Gap between filled and empty levels and maximum shift of a host atom across a set of point defects in crystals that contain tin

For 8 point defects in crystals that contain tin I calculated the gap between filled and empty levels and maximum shift of a host atom with PBE, using VASP. The results are in the table.

| crystal | crystal structure | defect | gap between filled and empty levels (eV) | max. shift of a host atom (Å) |
|---|---|---|---|---|
| Hf2SiSnO8 | Cmm2 | Si-on-Hf antisite (site 1 of 2), cell of 24 atoms | 2.0 | 0.3 |
| SiGeSn2O8 | Cmmm | O vacancy (next to 1 Si and 2 Sn), cell of 23 atoms | 1.3 | 0.2 |
| HfSn3S8 | R-3m | S vacancy (next to 3 Sn), cell of 23 atoms | 0.4 | 0.5 |
| SnTe | rock salt | Te vacancy, cell of 31 atoms | 0.3 | 0.6 |
| Si3GeSn2N8 | Pm | N vacancy (site 7 of 8), cell of 27 atoms | 0.0 | 0.8 |
| Sr2ZrSnO6 | I4/m | Sr vacancy, cell of 29 atoms | 0.0 | 0.3 |
| Pd3Sn | Cu3Au type | Sn vacancy, cell of 31 atoms | 0.0 | 0.0 |
| HfSi2SnO8 | Cmm2 | H interstitial, cell of 25 atoms | 0.0 | 0.3 |

Across these crystals, knowing the gap between filled and empty levels told little about the maximum shift of a host atom. Taking only the 4 crystals that contain oxygen, I got a mean gap between filled and empty levels of 0.8 eV. The others gave a mean of 0.2 eV.